### On the density, band gap and volume per atom of crystals that contain cadmium

This section turns to 10 crystals that contain cadmium, whose density, band gap and volume per atom were computed with HSE06 as implemented in the unnamed code and are listed in the table that follows. Whereas the other quantities were calculated, the mean atomic mass is obtained directly from the formula of each crystal.

| crystal | structure | density (g/cm³) | band gap (eV) | mean atomic mass (u) | volume per atom (Å³) |
|---|---|---|---|---|---|
| Zn2CdCo6Si3 | Cmmm | 8.301 | 0.00 | 56.8 | 11.4 |
| CdHg3O4 | Pm-3m | 11.575 | 0.00 | 97.3 | 14.0 |
| CdCu2SnS4 | I-42m | 4.691 | 1.19 | 60.8 | 21.5 |
| MnCd3Te4 | P-43m | 5.410 | 1.56 | 112.8 | 34.6 |
| MgCd3Se4 | P-43m | 4.967 | 1.98 | 84.7 | 28.3 |
| Sr2CdPt | R3m | 5.447 | 0.00 | 120.7 | 36.8 |
| CdGeP2 | I-42d | 4.558 | 1.67 | 61.7 | 22.5 |
| CdTe | zinc blende | 5.638 | 1.50 | 120.0 | 35.3 |
| AlGa3Cd4As4S4 | R3m | 4.807 | 1.54 | 69.6 | 24.0 |
| CdTe | NiAs type | 7.024 | 0.00 | 120.0 | 28.4 |

Broadly speaking, the density falls as the band gap rises in this set, so that crystals with a larger band gap mostly show a lower density. An exception can be seen in MnCd3Te4 compared with CdCu2SnS4, since MnCd3Te4 has a larger band gap (1.56 eV as opposed to 1.19 eV) but a higher density (5.410 g/cm³ as opposed to 4.691 g/cm³).